### Films with (11-20) faces: electron affinity, minimum direct gap, ionisation energy and mean nearest-neighbour distance

The electron affinity, minimum direct gap, ionisation energy and mean nearest-neighbour distance given here for 16 films with (11-20) faces are computed values. They come from r2SCAN calculations carried out with VASP 6.6.1.

| crystal | crystal structure | film | electron affinity (eV) | minimum direct gap (eV) | ionisation energy (eV) | mean nearest-neighbour distance (Å) |
|---|---|---|---|---|---|---|
| AlGaPN(11-20) | P3m1 | 3.5 Å | 3.0 | 2.828 | 5.8 | 1.92 |
| YAlO3(11-20) | R-3c | 10.5 Å | 2.1 | 4.744 | 6.8 | 1.93 |
| ScGaN2(11-20) | P3m1 | 6.7 Å | 2.2 | 2.386 | 4.6 | 1.93 |
| B3AsP2(11-20) | P3m1 | 8.1 Å | 4.9 | 1.028 | 5.7 | 1.94 |
| ScInO3(11-20) | R3m | 6.8 Å | 3.4 | 3.058 | 6.3 | 2.02 |
| AlP(11-20) | wurtzite | 7.7 Å | 3.8 | 2.290 | 6.1 | 2.32 |
| Al5SbAs3P(11-20) | R3m | 6.1 Å | 5.0 | 0.375 | 5.3 | 2.43 |
| Al2GaSb3(11-20) | P3m1 | 4.3 Å | 3.7 | 1.676 | 5.3 | 2.61 |
| MgHgTeSe(11-20) | R3m | 8.9 Å | 3.9 | 1.822 | 5.7 | 2.63 |
| NaYS2(11-20) | R-3m | 7.9 Å | 2.4 | 2.850 | 5.2 | 2.66 |
| GaInSb2(11-20) | R3m | 8.9 Å | 3.9 | 1.125 | 4.8 | 2.70 |
| CdPbSeS(11-20) | P3m1 | 4.1 Å | 4.3 | 1.744 | 5.4 | 2.70 |
| InAlSb2(11-20) | P3m1 | 6.7 Å | 4.4 | 1.178 | 5.2 | 2.71 |
| KLuS2(11-20) | R-3m | 6.0 Å | 2.2 | 2.307 | 4.5 | 2.74 |
| SrAgAs(11-20) | P6_3/mmc | 4.4 Å | 3.0 | 0.816 | 3.8 | 2.76 |
| Pb2TeS(11-20) | R-3m | 8.9 Å | 3.4 | 1.556 | 4.8 | 2.82 |

There is an inverse tendency between ionisation energy and mean nearest-neighbour distance. Crystals with a higher ionisation energy mostly show a smaller mean nearest-neighbour distance. An example against the trend is CdPbSeS(11-20). Its ionisation energy of 5.4 eV exceeds the 4.6 eV of ScGaN2(11-20). Its mean nearest-neighbour distance of 2.70 Å is nonetheless larger than that of ScGaN2(11-20), which is 1.93 Å. Of all crystals listed, Pb2TeS(11-20) has the largest mean nearest-neighbour distance (2.82 Å). AlGaPN(11-20) has the smallest mean nearest-neighbour distance (1.92 Å). AlGaPN(11-20) and MgHgTeSe(11-20) have nearly the same ionisation energy, at 5.8 eV and 5.7 eV. Their mean nearest-neighbour distances differ clearly, at 1.92 Å and 2.63 Å.